## Table of density and mean nearest-neighbour distance for crystals of three elements

This table gathers calculated density and mean nearest-neighbour distance for 14 crystals of three elements. The calculations were done in VASP with PBEsol.

```
crystal    structure  density (g/cm³)  mean nearest-neighbour distance (Å)
Co2CuO4          R3m            6.278                                1.888
Mg2Ti3O8      P6_3mc            3.771                                1.946
TaInO4          P2/c            8.223                                1.967
AlIn3O4         Amm2            5.404                                2.013
Mn3GaCo4      P4/mmm            8.780                                2.422
ZnFeNi2         Pmmm            8.856                                2.476
AlCu2Ru        F-43m            8.495                                2.530
Mg3Pd3As4      P-43m            5.506                                2.545
Nb4As3P           C2            7.779                                2.565
NbMn2Al      Heusler            7.325                                2.567
LaCu2Sn2      P4/nmm            8.018                                2.728
Ti2Al5Mo      P4/mmm            4.423                                2.738
LaIn2Ni         Cmmm            7.692                                2.744
MgPb2S3        P-3m1            6.459                                2.795
```

We see no clear link between the density and the mean nearest-neighbour distance among these crystals. AlIn3O4 (5.404 g/cm³) and Mg3Pd3As4 (5.506 g/cm³) match closely in density. In mean nearest-neighbour distance they are clearly apart, with 2.013 Å and 2.545 Å.

Taking only the 3 crystals that contain magnesium, we get a mean density of 5.245 g/cm³. The other crystals give 7.388 g/cm³. Of the crystals in the table, ZnFeNi2 has the highest density, at 8.856 g/cm³, and Mg2Ti3O8 has the lowest density, at 3.771 g/cm³.